## Worked example: isotopically pure lattice thermal conductivity at 300 K and density of crystals of two elements

Using UPET 0.3.1 at the PET-OMAD-S+D3(BJ) level, we computed the isotopically pure lattice thermal conductivity at 300 K and density of 10 crystals of two elements. The table collects these results. Unlike the other values, the mean atomic mass needs no calculation beyond the formula.

| crystal | structure | lattice thermal conductivity at 300 K, single isotopes (W/(m K)) | density (g/cm³) | mean atomic mass (u) |
|---|---|---|---|---|
| SiO2 | rutile | 95.44 | 4.286 | 20 |
| AlN | wurtzite | 333.42 | 3.311 | 20 |
| GeO2 | rutile | 47.97 | 6.228 | 35 |
| ZnO | zinc blende | 55.06 | 5.833 | 41 |
| CdF2 | fluorite | 4.29 | 6.483 | 50 |
| AlAs | zinc blende | 66.56 | 3.803 | 51 |
| BaF2 | fluorite | 7.16 | 5.086 | 58 |
| ZnTe | zinc blende | 21.87 | 5.941 | 96 |
| ZnTe | wurtzite | 18.26 | 5.941 | 96 |
| BaTe | rock salt | 9.19 | 5.502 | 132 |

Crystals with a higher mean atomic mass mostly have a lower isotopically pure lattice thermal conductivity at 300 K, although this is a tendency rather than a strict rule. ZnTe (zinc blende) and CdF2 go against this. The mean atomic mass is higher for ZnTe (zinc blende) (96 u) than for CdF2 (50 u), whereas the isotopically pure lattice thermal conductivity at 300 K of ZnTe (zinc blende), 21.87 W/(m K), is higher than that of CdF2, 4.29 W/(m K). Compare also AlAs with GeO2. With 51 u against 35 u, AlAs has the higher mean atomic mass, while its isotopically pure lattice thermal conductivity at 300 K is higher: 66.56 W/(m K) for AlAs and 47.97 W/(m K) for GeO2.